## Calculated transverse speed of sound, lattice parameter a and Poisson's ratio of crystals of space group Pnnm

I ran PET-MAD-S 1.6+D3(BJ) calculations in UPET for 6 crystals of space group Pnnm. The table gives the resulting transverse speed of sound, lattice parameter a and Poisson's ratio for each of them.

```
crystal  transverse speed of sound (km/s)  a (Å)  Poisson's ratio
InS                                  2.05   4.53             0.24
RuSb2                                3.08   5.97             0.21
RuAs2                                3.76   5.43             0.18
FeP2                                 5.16   4.94             0.18
RuP2                                 4.53   5.11             0.16
OsP2                                 4.28   5.09             0.13
```

Of all entries, InS has the highest Poisson's ratio, at 0.24, and OsP2 the lowest, at 0.13. A higher transverse speed of sound tends to come with a lower Poisson's ratio here, although the pattern is not strict. There are exceptions, such as FeP2 and OsP2: FeP2 has the higher transverse speed of sound (5.16 km/s against 4.28 km/s), yet its Poisson's ratio is higher (0.18 against 0.13). Among the 3 crystals that contain phosphorus, the Poisson's ratio averages 0.16. The remaining crystals average 0.21. Moving one element down its group gives RuP2 0.16, RuAs2 0.18, RuSb2 0.21. The Poisson's ratio increases throughout.